Calculations with PBEsol in the unnamed code were carried out for 8 crystals that contain copper, and the resulting density and electron–phonon coupling constant are tabulated below.

| crystal | structure | density (g/cm³) | electron–phonon coupling λ |
|---|---|---|---|
| CuAu | P4/mmm | 15.22 | 0.186 |
| MgCu2 | P6/mmm | 6.04 | 0.378 |
| ZrCuGe2 | P4/nmm | 7.74 | 0.418 |
| NiCu | P4/mmm | 9.42 | 0.124 |
| CuPt2 | I4/mmm | 18.14 | 0.352 |
| TaAl2Cu | P4/mmm | 8.52 | 0.161 |
| Al7Cu | Fm-3m | 3.40 | 0.438 |
| CuSn2 | fluorite | 7.66 | 0.460 |

The largest electron–phonon coupling constant in the table is found for CuSn2, at 0.460, and the smallest electron–phonon coupling constant for NiCu, at 0.124. If the crystals are compared pairwise, the one with the higher density mostly has the smaller electron–phonon coupling constant. Exceptions do occur. For CuPt2, a density of 18.14 g/cm³ is found together with an electron–phonon coupling constant of 0.352, and for NiCu, a density of 9.42 g/cm³ together with an electron–phonon coupling constant of 0.124. Thus CuPt2 has the higher density, but its electron–phonon coupling constant is larger.